Below you'll find the volume per atom and density of 15 crystals of space group P4/mmm that contain sulfur. Everything was calculated in CP2K at the PBE level. The mean atomic mass is fixed by the formula alone and isn't an output of the calculations.

```
crystal,mean atomic mass (u),volume per atom (Å³),density (g/cm³)
HfTi2PbS6,67.4,20.343,5.5
CdHg3Te2S2,129.2,25.927,8.3
YCd4SbS4,78.9,25.587,5.1
InTlSeS,107.6,25.733,6.9
NaTaS2O,56.8,18.596,5.1
NaBiS2,74.0,23.651,5.2
Mg2SO,24.2,14.400,2.8
WSO2,62.0,17.111,6.0
YPbPS,89.8,24.632,6.1
RbLaTi2S6,51.2,21.949,3.9
Ti2SnPbS6,61.4,21.767,4.7
Bi4TeSO4,106.0,19.956,8.8
Zr2SN,57.1,14.970,6.3
ZnPbSeS,95.9,23.832,6.7
SrCaCu2S4,47.9,21.322,3.7
```

The range of density runs from 2.8 g/cm³ for Mg2SO up to 8.8 g/cm³ for Bi4TeSO4. In most cases, a crystal with a higher mean atomic mass also has a higher density. YCd4SbS4 and Zr2SN don't follow the trend. The mean atomic mass of YCd4SbS4 is 78.9 u, that of Zr2SN 57.1 u, yet YCd4SbS4 has the lower density: 5.1 g/cm³ against 6.3 g/cm³. Why is YCd4SbS4 less dense than Zr2SN when its atoms are heavier? Each atom in YCd4SbS4 occupies 25.587 Å³, compared with 14.970 Å³ in Zr2SN, and that extra room outweighs the extra mass.